Crystals of three elements: density and mean nearest-neighbour distance

We calculated the density and mean nearest-neighbour distance of 8 crystals of three elements with PBE+D3(BJ), using ABINIT, and the results are listed below. Unlike the other columns, the mean atomic mass is taken from the formula and not from the calculations.

```
crystal,mean atomic mass (u),density (g/cm³),mean nearest-neighbour distance (Å)
AgBiO2 (P4mm),87.2,9.53,2.293
BiBrO (P4/nmm),101.6,8.02,2.624
BiClO (P4/nmm),86.8,7.69,2.580
Ge2CO2 (I-4m2),37.9,5.16,1.845
Mg4I5Br3 (Cm),81.0,4.30,2.783
K2AlF5 (P4/mmm),25.0,2.50,2.071
B2PN (P-6m2),16.7,2.28,1.679
NaLiC2 (Imm2),13.5,1.51,1.816
```

On the whole, a larger mean nearest-neighbour distance goes with a higher mean atomic mass in this table. Expect some exceptions. An example that breaks the pattern: Mg4I5Br3 (mean nearest-neighbour distance 2.783 Å, mean atomic mass 81.0 u) and AgBiO2 (mean nearest-neighbour distance 2.293 Å, mean atomic mass 87.2 u). Although the mean nearest-neighbour distance of Mg4I5Br3 is larger, its mean atomic mass is lower.